### Maximum atomic spin moment and gap between filled and empty levels of point defects in crystals that contain sulfur

The table covers 10 point defects in crystals that contain sulfur. Each row gives maximum atomic spin moment and gap between filled and empty levels as calculated with HSEsol, using VASP 6.6.1. These values use structures that I first relax with PBE+D3(BJ).

| crystal | crystal structure | defect | max. spin moment of an atom (μB) | gap between filled and empty levels (eV) |
|---|---|---|---|---|
| WMoS4 | P-6m2 | Cl-doped, cell of 24 atoms | 0.21 | 0.000 |
| Al2SeS | P-6m2 | 12.5% P | 0.22 | 0.128 |
| Sb2SeSI2 | Pmn2_1 | Si-doped, cell of 24 atoms | 0.23 | 0.881 |
| SiSeS | Pban | Br-doped, cell of 48 atoms | 0.24 | 1.578 |
| Sb2S3 | Pnma | 4.17% P | 0.26 | 0.478 |
| Mo4SeS7 | P3m1 | 3.57% Br | 0.31 | 0.000 |
| MoS2 | P6_3/mmc | Re-doped, cell of 24 atoms | 0.34 | 0.000 |
| WMoTe2S2 | P3m1 | Cl-doped, cell of 24 atoms | 0.34 | 0.000 |
| Ga3In5Se5S3 | Cm | Se-on-In antisite (site 5 of 5), cell of 32 atoms | 0.37 | 1.115 |
| SbSI | Pnma | 12.5% Te | 0.44 | 0.556 |

In this table, the maximum atomic spin moment does not follow the gap between filled and empty levels in any clear way. The crystals that contain molybdenum (4 of them) have a mean gap between filled and empty levels of 0.000 eV, the others one of 0.789 eV.